Progress table: maximum zone-centre phonon frequency without LO shift, minimum optical phonon frequency, minimum direct gap and mean nearest-neighbour distance of crystals that contain sulfur

Below are the maximum zone-centre phonon frequency without LO shift, minimum optical phonon frequency, minimum direct gap and mean nearest-neighbour distance for 8 crystals that contain sulfur. I obtained every value from PBE calculations run in VASP.

```
crystal          max. phonon at Γ, no LO shift (cm⁻¹)  min. optical phonon at Γ (cm⁻¹)  minimum direct gap (eV)  mean nearest-neighbour distance (Å)
Cr2S3 (R-3)                                     347.7                              119                     0.58                                 2.39
Cd2SeS (P6_3mc)                                 274.3                               26                     0.65                                 2.60
HfS2 (Pa-3)                                     343.9                              -74                     0.73                                 2.57
Cu3AgSO (R3m)                                   533.0                               56                     1.07                                 1.97
Zn4SeS3 (R3m)                                   320.7                               53                     1.45                                 2.37
Rb4SeS4 (P-43m)                                 267.1                               32                     1.47                                 2.83
MgCdS2 (P3m1)                                   316.4                               65                     1.92                                 2.49
NaYS2 (R-3m)                                    268.1                              119                     3.10                                 2.80
```

Broadly, a crystal with a higher maximum zone-centre phonon frequency without LO shift has a smaller mean nearest-neighbour distance in these results. I note an exception in Cr2S3 compared with Zn4SeS3: its maximum zone-centre phonon frequency without LO shift is higher (347.7 cm⁻¹ versus 320.7 cm⁻¹), while its mean nearest-neighbour distance is larger (2.39 Å versus 2.37 Å). I find the largest mean nearest-neighbour distance for Rb4SeS4, at 2.83 Å, and the smallest mean nearest-neighbour distance for Cu3AgSO, at 1.97 Å.

In the table of phonon frequencies, I list imaginary frequencies as negative numbers. A negative entry therefore means that the structure is not stable in this form.